# Mean nearest-neighbour distance, minimum direct gap and electron affinity for a set of films with (110) faces that contain nitrogen

The mean nearest-neighbour distance, minimum direct gap and electron affinity given here for 10 films with (110) faces that contain nitrogen are calculated values, obtained with PBEsol in the unnamed code.

| crystal | crystal structure | film | mean nearest-neighbour distance (Å) | minimum direct gap (eV) | electron affinity (eV) |
|---|---|---|---|---|---|
| YSc4AlN6(110) | – | 9 Å, Al at the surface | 2.11 | 0.22 | 3.9 |
| Cd2Ge2As3N(110) | – | 8 Å, N at the surface | 2.21 | 0.66 | 4.4 |
| Sc3In2N5(110) | C2/m | 9.1 Å | 2.11 | 0.74 | 3.3 |
| YSc3InN5(110) | I4mm | 6.9 Å | 2.21 | 0.85 | 2.7 |
| In2PN(110) | Pmc2_1 | 6.6 Å | 2.18 | 1.04 | 4.3 |
| ScGa2N3(110) | – | 10 Å, Sc at the surface | 1.95 | 1.19 | 2.0 |
| GaN(110) | zinc blende | 4.9 Å | 1.87 | 1.74 | 4.3 |
| GaAlN2(110) | – | 8 Å, Al at the surface | 2.04 | 1.75 | 3.4 |
| LiGe2N3(110) | Cmc2_1 | 4.8 Å | 1.82 | 2.16 | 3.3 |
| AlN(110) | zinc blende | 18.6 Å | 1.87 | 2.81 | 3.0 |

Crystals with a larger mean nearest-neighbour distance tend to have a smaller minimum direct gap. An exception is formed by YSc3InN5(110) and YSc4AlN6(110): YSc3InN5(110) has the larger mean nearest-neighbour distance (2.21 Å against 2.11 Å), yet its minimum direct gap is larger (0.85 eV against 0.22 eV). A mean minimum direct gap of 0.75 eV is found for the 4 crystals that contain scandium. The others average 1.69 eV. The largest minimum direct gap in the table is found for AlN(110) (2.81 eV), the smallest for YSc4AlN6(110) (0.22 eV).